Listed here are the maximum zone-centre phonon frequency without LO shift and transverse speed of sound of 9 crystals of space group P2/m, each value calculated with PET-MAD-S 1.6 in UPET. Calculations of this kind do not show whether all of these crystals can be made, and some of them exist only on paper.

```
crystal     max. phonon at Γ, no LO shift (cm⁻¹)  transverse speed of sound (km/s)
TiRu2WO8                                  732.18                             3.602
Nb6CN5                                    721.62                             3.438
NbMo3N4                                   558.82                             4.420
LaLuF6                                    459.00                             2.220
Ti2NbSi2Ge                                374.11                             2.987
CaZn2AsP                                  286.74                             2.460
TiTaMo2                                   248.77                             2.260
TaWMo2                                    217.01                             2.575
AgAuPt2                                   198.73                             1.608
```

The maximum zone-centre phonon frequency without LO shift of TiRu2WO8, 732.18 cm⁻¹, is the highest in the table, and that of AgAuPt2, 198.73 cm⁻¹, is the lowest. Where the maximum zone-centre phonon frequency without LO shift is higher, the transverse speed of sound tends to be higher too.

One deviation concerns LaLuF6 and TaWMo2: with 459.00 cm⁻¹ against 217.01 cm⁻¹, LaLuF6 has the higher maximum zone-centre phonon frequency without LO shift, yet its transverse speed of sound, 2.220 km/s, is lower than the 2.575 km/s of TaWMo2. Averaged over the 3 crystals that contain niobium, the maximum zone-centre phonon frequency without LO shift is 551.52 cm⁻¹. For the rest it is 357.07 cm⁻¹.